## Table of minimum direct gaps for crystals that contain bismuth

The table below lists the minimum direct gaps of 13 crystals that contain bismuth, which I calculated with PBE in CP2K 2026.2. Structural relaxation was done separately, with PBEsol, before the calculations reported here. Mean atomic mass is fixed by the formula, so it is not a result of these calculations.

```
crystal       structure  minimum direct gap (eV)  mean atomic mass (u)
Y2CoAgBi2           R3m                    0.214                127.10
Au2BiS3          P2_1/c                    0.757                116.52
Y2Ni2BiSb           R3m                    0.978                104.32
Ag2BiS3          P2_1/c                    0.397                 86.82
SnPbBi2O6          Pmm2                    1.093                 83.99
Sn2Pb4Bi2O13       Imm2                    1.422                 80.58
SrBi2O6           P-31m                    1.587                 66.84
BiF3               Pnma                    5.248                 66.49
Sr2TaBiO6          Pmm2                    2.090                 66.12
GaBiO3              R3c                    3.237                 65.34
NaSrHfBiO6        F-43m                    1.692                 59.41
AlBiO3             R-3c                    2.586                 56.79
Cr2AgBiO8           I-4                    1.328                 45.74
```

BiF3 has the largest minimum direct gap in the table, at 5.248 eV, and Y2CoAgBi2 the smallest minimum direct gap, at 0.214 eV. Minimum direct gap and mean atomic mass broadly move in opposite directions. Most crystals with a larger minimum direct gap have a lower mean atomic mass. One exception is BiF3: its minimum direct gap is larger than that of Cr2AgBiO8 (5.248 eV against 1.328 eV), yet its mean atomic mass is higher (66.49 u against 45.74 u).